**Tabulated volume per atom and effective hole mass for crystals that contain vanadium**

The volume per atom and effective hole mass of 7 crystals that contain vanadium were calculated with r2SCAN by means of the unnamed code. The values are reported in the table below.

| crystal | structure | volume per atom (Å³) | hole mass (mₑ) |
|---|---|---|---|
| Lu2VAsO8 | I-4m2 | 12.66 | 5.7 |
| Ca3VO4 | Pm-3m | 12.74 | 3.9 |
| TaVO5 | Pm | 12.38 | 2.0 |
| VAlO4 | Cmmm | 9.24 | 1.7 |
| V4Fe4BiAs3 | P-43m | 14.43 | 1.1 |
| V4Fe4Bi3As | P-43m | 16.15 | 1.1 |
| VAg3Te4 | P-43m | 32.89 | 0.5 |

At one end of the range lies VAg3Te4, with a volume per atom of 32.89 Å³, and at the other end lies VAlO4, with a volume per atom of 9.24 Å³. In general, a larger effective hole mass is accompanied by a smaller volume per atom, although the relation is not strict. Comparison of Lu2VAsO8 with VAlO4 shows a departure from this pattern. The effective hole mass of Lu2VAsO8 is larger (5.7 mₑ compared with 1.7 mₑ), whereas its volume per atom is larger (12.66 Å³ compared with 9.24 Å³).